**Densities of states near the Fermi level in crystals of space group F222 that contain silicon**

None of the numbers in this table were measured. They are the densities of states near the Fermi level of 15 crystals of space group F222 that contain silicon, computed with PBEsol in FLEUR. The crystal structures used here had been relaxed beforehand with a different method, PBE. Only the mean atomic mass does not come from the calculations, since it is determined by the formula.

| crystal | mean atomic mass (u) | DOS within 0.2 eV of the Fermi level (states/eV per atom) |
|---|---|---|
| ZrNbSi4 | 49.4 | 0.23 |
| HfTaSi4 | 78.6 | 0.23 |
| TiTaSi4 | 56.9 | 0.26 |
| TiNbSi4 | 42.2 | 0.26 |
| TiTaSi2Ge2 | 71.7 | 0.30 |
| ZrHfSi4 | 63.7 | 0.32 |
| TiVSi4 | 35.2 | 0.34 |
| HfTiSi4 | 56.4 | 0.35 |
| ZrTiSi4 | 41.9 | 0.36 |
| TiMoSi4 | 42.7 | 0.36 |
| ZrTiSi2Ge2 | 56.8 | 0.37 |
| TiSiGe | 49.5 | 0.37 |
| HfNiSi2Ge2 | 73.1 | 0.57 |
| TaNiSi2Ge2 | 73.5 | 0.62 |
| VNiSi2Ge2 | 51.8 | 0.82 |

There is no evident pattern connecting the mean atomic mass with the density of states near the Fermi level among these crystals. Of the crystals in the table, 3 contain nickel. Their mean density of states near the Fermi level is 0.67 states/eV per atom, against 0.31 states/eV per atom for the others. Although TiTaSi2Ge2 and HfNiSi2Ge2 share almost the same mean atomic mass, 71.7 u and 73.1 u, the density of states near the Fermi level of TiTaSi2Ge2 is 0.30 states/eV per atom and that of HfNiSi2Ge2 is 0.57 states/eV per atom.